Crystals of space group I-4m2 that contain oxygen: computed Young's modulus, longitudinal speed of sound and volume per atom

In the following table, 7 crystals of space group I-4m2 that contain oxygen are compared by their Young's modulus, longitudinal speed of sound and volume per atom, each value calculated with PET-OMAD-S in UPET 0.3.1.

```
crystal   Young's modulus (GPa)  longitudinal speed of sound (km/s)  volume per atom (Å³)
LuScP2O8                  195.8                                7.05                11.001
YScP2O8                   182.7                                7.76                11.206
LuYP2O8                   181.3                                6.59                11.793
Y2VAsO8                   141.3                                6.71                13.166
LuYV2O8                   134.2                                6.04                13.028
LaYV2O8                   115.5                                6.21                14.225
LaLuV2O8                  110.1                                5.39                14.208
```

Where the Young's modulus is higher, the volume per atom is mostly smaller. For Y2VAsO8 and LuYV2O8 the tendency does not hold. With 141.3 GPa, the Young's modulus of Y2VAsO8 is higher than the 134.2 GPa of LuYV2O8, yet its volume per atom, 13.166 Å³, is larger than 13.028 Å³. A mean Young's modulus of 125.3 GPa is found for the 4 crystals that contain vanadium, compared with 186.6 GPa for the others.